### Table of ionisation energy and band gap for sheets that contain bismuth

I calculated the ionisation energy and band gap of 19 sheets that contain bismuth with PBEsol, using the unnamed code, and the values are collected in the table below.

```
crystal,ionisation energy (eV),band gap (eV)
BiBrO,7.186,2.4
BiSbBr2O2,6.671,1.8
GaBiS3,6.065,1.3
BiSbTeS2,6.009,1.1
Bi2Sb2Te2SeS3,5.875,1.0
BiSbTeSeS,5.770,1.0
Bi5SbTe9,5.258,0.8
Bi3SbTe6,5.270,0.8
BiSbTe2S,5.157,0.8
Bi5SbTe2Se7,5.712,0.7
BiSbTe3,5.147,0.7
SnBi2Te4,5.093,0.7
Bi2Sb2Te4SeS,5.129,0.7
BiSbS3,5.913,0.7
BiSbTe2Se,5.139,0.7
Sn3BiSb5Te12,4.888,0.6
Bi2Sb4Te6Se3,5.124,0.5
Bi2Sb4TeSe8,5.510,0.5
Bi2Sb4Se9,5.510,0.5
```

I see a general trend: a larger band gap usually comes with a higher ionisation energy. I'd point out SnBi2Te4 and Bi2Sb4TeSe8 as a counterexample. SnBi2Te4 has a band gap of 0.7 eV and Bi2Sb4TeSe8 one of 0.5 eV, while their ionisation energies are 5.093 eV and 5.510 eV, so the ionisation energy of SnBi2Te4 is lower.